### Values of reflectance at 589 nm and formation energy in crystals of space group Im-3m

This table covers 6 crystals of space group Im-3m. Their reflectance at 589 nm and formation energy were obtained from calculations with r2SCAN in VASP.

| crystal | reflectance at 589 nm (%) | formation energy (eV/atom) |
|---|---|---|
| Ca12Si3SnO4 | 28 | -1.682 |
| Ca12SiSn3O4 | 28 | -1.769 |
| Ti3NbAl12 | 46 | -0.391 |
| Hf3NbAl12 | 50 | -0.378 |
| Ta7Ag | 61 | 0.148 |
| Ta3NbAl12 | 62 | -0.227 |

Where the formation energy is higher, the reflectance at 589 nm is usually higher too. One departure from the trend concerns Ta7Ag and Ta3NbAl12. The formation energy is 0.148 eV/atom for Ta7Ag and -0.227 eV/atom for Ta3NbAl12, while the reflectance at 589 nm is 61 % and 62 % respectively, so the reflectance at 589 nm of Ta7Ag is lower.

The formation energy ranges from -1.769 eV/atom for Ca12SiSn3O4 to 0.148 eV/atom for Ta7Ag. Of the entries, 3 contain niobium. Their formation energy averages -0.332 eV/atom, against -1.101 eV/atom for the others.